For 12 crystals that contain phosphorus, the mean nearest-neighbour distance, maximum zone-centre phonon frequency without LO shift and formation energy given here were computed at the PET-OMAD-S level using UPET 0.3.1. The mean atomic mass given in the table is derived from the composition alone.

```
crystal      structure  mean nearest-neighbour distance (Å)  mean atomic mass (u)  max. phonon at Γ, no LO shift (cm⁻¹)  formation energy (eV/atom)
In5As4P            R3m                                2.608                    90                                 309.8                     -0.1947
InPt5P          P4/mmm                                2.530                   160                                 341.2                     -0.4574
LaRu2P2         I4/mmm                                2.495                    81                                 377.6                     -1.0818
Ga2In3As2P3       Imm2                                2.488                    73                                 337.1                     -0.2436
AlInAsP            R3m                                2.472                    62                                 411.8                     -0.3316
Al6SbAs4P           R3                                2.441                    51                                 404.0                     -0.3846
Al3SbAsP            Cm                                2.440                    51                                 409.8                     -0.3345
AlGa3P4            R3m                                2.357                    45                                 439.0                     -0.4430
CuSnP2           I-42d                                2.316                    61                                 335.9                     -0.0099
In3B3AsP5         P3m1                                2.176                    51                                 701.3                      0.1443
In2B5P7            R3m                                2.051                    36                                 790.3                     -0.1159
Al3B3P2N4           Cm                                1.645                    19                                1327.3                     -0.5258
```

The mean nearest-neighbour distances range from 1.645 Å for Al3B3P2N4 to 2.608 Å for In5As4P. Taken as a whole, the entries with a higher mean atomic mass also show a larger mean nearest-neighbour distance in most cases. CuSnP2 and Al6SbAs4P run counter to this tendency. CuSnP2 has the higher mean atomic mass of the two, 61 u against 51 u, but a smaller mean nearest-neighbour distance, 2.316 Å against 2.441 Å.